## Crystals of three elements: densities of states near the Fermi level

Listed below are 14 crystals of three elements with their densities of states near the Fermi level. The values were calculated in VASP at the revTPSS level. All crystals were taken in structures that had already been relaxed with PBE. The mean atomic mass was obtained from the formula of each crystal, not from the calculations.

| crystal | mean atomic mass (u) | DOS within 0.2 eV of the Fermi level (states/eV per atom) |
|---|---|---|
| LuNiC2 (Amm2) | 64 | 0.27 |
| MgZn2Ni (P4/mmm) | 53 | 0.40 |
| ZrHfN2 (P-6m2) | 74 | 0.27 |
| AlNi4Si (P-6m2) | 48 | 0.54 |
| MoSiC2 (R3m) | 37 | 0.38 |
| NbMoN2 (P-6m2) | 54 | 0.42 |
| Ni2SiGe (Pmc2_1) | 55 | 0.30 |
| MoSiC2 (P6_3mc) | 37 | 0.44 |
| NiPt4Ge5 (P3m1) | 120 | 0.44 |
| VSi2B (R3m) | 29 | 0.44 |
| CoAuSi2 (Pmn2_1) | 78 | 0.37 |
| Fe2Ni3Pt3 (Cmmm) | 109 | 0.73 |
| NbV2In (Ama2) | 77 | 1.25 |
| ScTaMo2 (P2/m) | 104 | 0.94 |

The mean atomic masses did not follow the densities of states near the Fermi level in any clear way.